## Crystals of three elements compared by mean nearest-neighbour distance, bulk modulus, minimum optical phonon frequency and transverse speed of sound

Below, mean nearest-neighbour distance, bulk modulus, minimum optical phonon frequency and transverse speed of sound for 7 crystals of three elements. All of it was calculated in UPET at the PET-OMat-S level.

```
crystal                mean nearest-neighbour distance (Å)  bulk modulus (GPa)  min. optical phonon at Γ (cm⁻¹)  transverse speed of sound (km/s)
TiCoBi (half-Heusler)                                 2.61                 125                            200.9                               2.5
HfCrN2 (P3m1)                                         2.01                 131                            121.5                               2.4
NiPtSn2 (P-3m1)                                       2.65                 116                            113.7                               2.0
ThFe2H2 (P6/mmm)                                      1.99                 109                            110.8                               2.3
Nb5CN4 (R-3m)                                         2.21                 275                             78.9                               3.6
Al3Cu2Ag (C2)                                         2.65                 100                             78.4                               2.2
Ni2PtRu (R-3m)                                        2.57                 228                             66.4                               2.8
```

Looking at bulk modulus, the range runs from 100 GPa for Al3Cu2Ag up to 275 GPa for Nb5CN4. As the bulk modulus goes up, the transverse speed of sound mostly goes up with it. Compare HfCrN2 and TiCoBi. The bulk modulus of HfCrN2 is higher (131 GPa against 125 GPa), but its transverse speed of sound is lower (2.4 km/s against 2.5 km/s).